This report covers 10 selenium vacancies. For each of them I calculated the outward shift of the neighbours and maximum shift of a host atom with Stillinger-Weber in LAMMPS, and the table gives the values.

\begin{tabular}{lrrrr}
\hline
crystal & crystal structure & defect & mean outward shift of neighbours (Å) & max. shift of a host atom (Å) \\
\hline
Cd3Se2S & P3m1 & Se vacancy (site 4 of 4), cell of 35 atoms & 0.0 & 0.039 \\
Cd2SeS & P3m1 & Se vacancy (site 2 of 2), cell of 31 atoms & 0.0 & 0.040 \\
Hg2SeS & P-4m2 & Se vacancy, cell of 31 atoms & 0.0 & 0.042 \\
Cd4SeS3 & Pmm2 & Se vacancy, cell of 31 atoms & 0.0 & 0.060 \\
ZnCd6Se3S4 & R3m & Se vacancy (site 3 of 3), cell of 41 atoms & -0.1 & 0.092 \\
ZnCdSeS & P3m1 & Se vacancy (next to 3 Cd and 1 Zn), cell of 31 atoms & -0.1 & 0.111 \\
Zn4SeS3 & Amm2 & Se vacancy, cell of 47 atoms & -0.1 & 0.116 \\
Zn2Cd3Se2S3 & R3m & Se vacancy (next to 3 Cd and 1 Zn), cell of 29 atoms & -0.1 & 0.145 \\
Zn3CdSeS3 & P3m1 & Se vacancy, cell of 31 atoms & -0.2 & 0.327 \\
Cd3HgTe2SeS & Cm & Se vacancy, cell of 31 atoms & -0.4 & 1.632 \\
\hline
\end{tabular}

I see a general tendency for a larger maximum shift of a host atom to go with a smaller outward shift of the neighbours. The Se vacancy in Cd3HgTe2SeS comes out with the largest maximum shift of a host atom in the table, 1.632 Å, while the smallest maximum shift of a host atom, 0.039 Å, belongs to the Se vacancy in Cd3Se2S.